**Longitudinal speed of sound, minimum optical phonon frequency, elastic constant C12 and Young's modulus of crystals that contain phosphorus**

The following table contains calculated longitudinal speed of sound, minimum optical phonon frequency, elastic constant C12 and Young's modulus for 12 crystals that contain phosphorus. All calculations used PET-OMAD-S and were run in UPET 0.3.1.

```
crystal     structure  longitudinal speed of sound (km/s)  min. optical phonon at Γ (cm⁻¹)  C12 (GPa)  Young's modulus (GPa)
GaB3P4          P-43m                                 8.7                           173.30      86.99                    233
CaRh2P2        I4/mmm                                 6.0                           110.35      94.48                    193
CaNi2P2        I4/mmm                                 6.5                           127.03      57.54                    187
InB3P4          P-4m2                                 7.5                            99.35      52.85                    184
AlGaBP3          P3m1                                 7.3                            79.58      56.40                    137
ScAlP2           R-3m                                 7.3                           179.45      63.62                    131
Al2GaP3         I-4m2                                 6.9                           103.62      33.87                    110
Ga3As2P         I-4m2                                 4.9                            66.42      25.99                     97
Ga3SbPN          P3m1                                 4.5                            49.12      65.93                     68
Ca2Mg4Bi3P       P3m1                                 3.7                            43.11      28.03                     60
AlPO4             I-4                                 4.8                           116.17     -25.90                     48
TiCdP2            R3m                                 3.8                            68.11      71.60                     40
```

There is a broad tendency for the longitudinal speed of sound to increase with the Young's modulus: entries with a higher Young's modulus mostly show a higher longitudinal speed of sound. A comparison of CaRh2P2 and ScAlP2 runs against this tendency. CaRh2P2 has the higher Young's modulus of the two (193 GPa against 131 GPa), while its longitudinal speed of sound (6.0 km/s) is lower than that of ScAlP2 (7.3 km/s). GaB3P4 shows the highest Young's modulus of all entries, 233 GPa. At the other end of the range lies TiCdP2, with 40 GPa.